# Phonon-limited resistivity at 300 K, electron mean free path at 300 K, formation energy and electron–phonon coupling constant for crystals that contain vanadium

The table lists 10 crystals that contain vanadium with their phonon-limited resistivity at 300 K, electron mean free path at 300 K, formation energy and electron–phonon coupling constant. All values were calculated with r2SCAN in the unnamed plane-wave code.

| crystal | resistivity from phonons at 300 K (μΩ cm) | electron mean free path at 300 K (nm) | formation energy (eV/atom) | electron–phonon coupling λ |
|---|---|---|---|---|
| VMo7 (P4/mmm) | 6.5 | 13.5 | -0.0619 | 0.3 |
| V2AlC (R-3m) | 45.8 | 2.6 | -0.5218 | 0.7 |
| Ti3VC4 (I4/mmm) | 30.3 | 4.8 | -0.9285 | 0.5 |
| HfV2C3 (P-3m1) | 84.3 | 3.0 | -0.6904 | 1.0 |
| V3W (P4/mmm) | 17.3 | 3.1 | -0.0394 | 1.0 |
| V3Co (Pm-3n) | 22.4 | 6.6 | -0.1698 | 0.3 |
| ZrVC2 (R-3m) | 59.7 | 2.1 | -0.7175 | 1.1 |
| VMo3 (Immm) | 4.9 | 17.8 | -0.1061 | 0.3 |
| HfTaVN3 (P-6) | 53.3 | 4.5 | -1.2713 | 0.5 |
| V2Ga (I4/mmm) | 29.0 | 3.7 | -0.2467 | 0.4 |

The largest value of the formation energy is -0.0394 eV/atom, for V3W. The smallest is -1.2713 eV/atom, for HfTaVN3. The phonon-limited resistivity at 300 K mostly falls as the formation energy rises. Crystals with a higher formation energy usually show a lower phonon-limited resistivity at 300 K. Against the trend, the phonon-limited resistivity at 300 K of HfV2C3 is higher than that of Ti3VC4, at 84.3 μΩ cm against 30.3 μΩ cm. This holds although the formation energy of HfV2C3 is higher, at -0.6904 eV/atom against -0.9285 eV/atom.